The numbers below are calculated, not measured. They give Poisson's ratio, elastic constant C44, transverse speed of sound and formation energy for 10 crystals that contain nickel, from MACE-MPA-0 runs in MACE.

```
crystal                Poisson's ratio  C44 (GPa)  transverse speed of sound (km/s)  formation energy (eV/atom)
ZrAlNi2 (P6_3/mmc)               0.298      65.18                              3.25                      -0.638
MnNi6Pd (P4/mmm)                 0.292     118.08                              3.13                      -0.030
TiNi2 (cubic Laves)              0.304     100.51                              3.33                      -0.347
TaNiSi (half-Heusler)            0.343      82.71                              2.87                      -0.357
Ni3Si (Cu3Au type)               0.300     131.17                              3.51                      -0.443
MnFe2Ni (P4/mmm)                 0.252     130.60                              3.34                       0.004
MgMn2GaNi4 (R-3m)                0.358      41.89                              2.46                      -0.212
FeNi2Pd (P4/mmm)                 0.291     123.48                              3.12                      -0.051
HfZn5Ni (P4/mmm)                 0.298      72.80                              2.33                      -0.195
NiRu2Si2Ge (P4/mmm)              0.378      49.45                              2.68                      -0.409
```

MgMn2GaNi4 has the lowest elastic constant C44 here, 41.89 GPa. At the other end is Ni3Si, with 131.17 GPa. If you sort by transverse speed of sound, the elastic constant C44 mostly rises along with it. A higher transverse speed of sound tends to mean a higher elastic constant C44. Compare ZrAlNi2 with TaNiSi. ZrAlNi2 has a higher transverse speed of sound (3.25 km/s against 2.87 km/s). Its elastic constant C44, though, is lower: 65.18 GPa against 82.71 GPa.